Computed elastic constant C11, bulk modulus and shear modulus of crystals that contain phosphorus

Let's start with the table. It holds the elastic constant C11, bulk modulus and shear modulus of 7 crystals that contain phosphorus, all computed with optB88-vdW in SIESTA.

```
crystal    structure  C11 (GPa)  bulk modulus (GPa)  shear modulus (GPa)
BP          P6_3/mmc        391               74.38                 48.2
GaP         P6_3/mmc        184               41.61                 20.8
Y4PTe3         Pm-3m        177               70.22                 34.0
GaInSbP          R3m         96               51.17                 28.6
InP      zinc blende         86               60.02                 30.2
CdSnP2         I-42d         81               56.11                 27.3
CdPbP2         I-42d         69               50.03                 22.9
```

The bulk modulus spans from 41.61 GPa for GaP up to 74.38 GPa for BP. The bulk modulus and the shear modulus mostly go up together here. Where the bulk modulus is higher, the shear modulus is usually higher too. CdSnP2 and GaInSbP go against the trend. CdSnP2 has the higher bulk modulus of the two (56.11 GPa versus 51.17 GPa), but its shear modulus of 27.3 GPa is lower than the 28.6 GPa we get for GaInSbP.